Computed density and mean nearest-neighbour distance for crystals that contain hafnium

Listed below are the density and mean nearest-neighbour distance of 12 crystals that contain hafnium, as calculated with PET-OMat-S in UPET 0.3.1. It should be kept in mind that the mean atomic mass follows from the formula and is not a calculated result.

| crystal | structure | density (g/cm³) | mean atomic mass (u) | mean nearest-neighbour distance (Å) |
|---|---|---|---|---|
| ZrHfTi2O8 | P1 | 6.139 | 41.12 | 1.926 |
| HfS2 | fluorite | 6.661 | 80.87 | 2.698 |
| HfCdSeO2 | P4/mmm | 7.279 | 80.37 | 2.344 |
| Hf2TiO6 | P-3m1 | 8.876 | 55.65 | 2.126 |
| HfTa2C3 | Cmcm | 13.754 | 96.07 | 2.251 |
| CaHfPd10 | P6/mmm | 10.008 | 106.90 | 2.710 |
| Hf6O | P-31c | 13.165 | 155.28 | 2.270 |
| Ba2HfS4 | I4/mmm | 4.939 | 83.06 | 2.685 |
| Zr2Hf2NbN5 | Cm | 9.945 | 70.24 | 2.239 |
| HfGeN2 | P4/mmm | 9.733 | 69.78 | 2.245 |
| ZrHf2TiO8 | Cm | 6.323 | 52.01 | 2.018 |
| HfNbO4 | P2_12_12 | 7.486 | 55.90 | 2.029 |

The largest mean nearest-neighbour distance in the table is found for CaHfPd10 (2.710 Å), and the smallest mean nearest-neighbour distance for ZrHfTi2O8 (1.926 Å). In most cases, the mean nearest-neighbour distance is larger where the mean atomic mass is higher. The tendency does not hold for Hf6O and HfS2. With a mean atomic mass of 155.28 u, Hf6O exceeds HfS2 (80.87 u), but its mean nearest-neighbour distance, 2.270 Å, is smaller than that of HfS2, 2.698 Å.